This page lists the lattice thermal conductivity at 300 K, minimum optical phonon frequency, volume per atom and effective hole mass of 6 crystals of space group P-3m1. I calculated all values with r2SCAN in VASP 6.6.1.

```
crystal     lattice thermal conductivity at 300 K (W/(m K))  min. optical phonon at Γ (cm⁻¹)  volume per atom (Å³)  hole mass (mₑ)
Sc2Al3InN6                                            12.54                               97                  10.0             0.7
KIrS2                                                 18.57                              103                  20.4             1.0
Sr2CaTe3                                               5.72                               65                  36.0             0.4
Sr2CaO3                                                8.16                              101                  16.1             0.9
Sr2CaSe3                                               8.19                               80                  29.3             0.5
Y3Sc2InN6                                             10.12                               78                  13.2             0.6
```

The highest minimum optical phonon frequency in the table belongs to KIrS2 (103 cm⁻¹), the lowest to Sr2CaTe3 (65 cm⁻¹). Sorting by effective hole mass puts the crystals roughly, but not exactly, in order of rising minimum optical phonon frequency. One case against the trend: for Y3Sc2InN6 the effective hole mass is 0.6 mₑ and the minimum optical phonon frequency is 78 cm⁻¹, for Sr2CaSe3 the effective hole mass is 0.5 mₑ and the minimum optical phonon frequency is 80 cm⁻¹. The larger effective hole mass here comes with the lower minimum optical phonon frequency.